Mean nearest-neighbour distance and formation energy of crystals of three elements

Here we collect the mean nearest-neighbour distance and formation energy of 11 crystals of three elements. Every value was calculated with LDA, using SIESTA.

```
crystal,structure,mean nearest-neighbour distance (Å),formation energy (eV/atom)
TaNb3O10,Cm,1.915,-3.16
Mg3ZnO4,C2/m,2.086,-2.81
Sc2Ge2O5,P-3m1,2.170,-2.56
TiMo3S8,Imm2,2.385,-1.30
SrMg2As2,P-3m1,2.754,-1.06
Pt4Si3Ge,Pm,2.426,-0.64
LiSbTe2,R-3m,2.977,-0.46
Sn5Te3Se2,R-3m,3.057,-0.37
Mn2MoSi,Heusler,2.467,-0.36
AlGa5As6,P3m1,2.443,-0.36
In3Ag5Sb4,Pmm2,2.930,0.10
```

If you sort the crystals by mean nearest-neighbour distance, the formation energy generally climbs along with it, if not at every single step. Not every crystal fits, though. LiSbTe2 has a larger mean nearest-neighbour distance than Mn2MoSi (2.977 Å against 2.467 Å), yet a lower formation energy (−0.46 eV/atom against −0.36 eV/atom). SrMg2As2 and AlGa5As6 also go against the trend: SrMg2As2 has the larger mean nearest-neighbour distance (2.754 Å against 2.443 Å), yet its formation energy of −1.06 eV/atom is lower than the −0.36 eV/atom of AlGa5As6. Of all the crystals in the table, In3Ag5Sb4 has the highest formation energy at 0.10 eV/atom, while TaNb3O10 has the lowest formation energy at −3.16 eV/atom.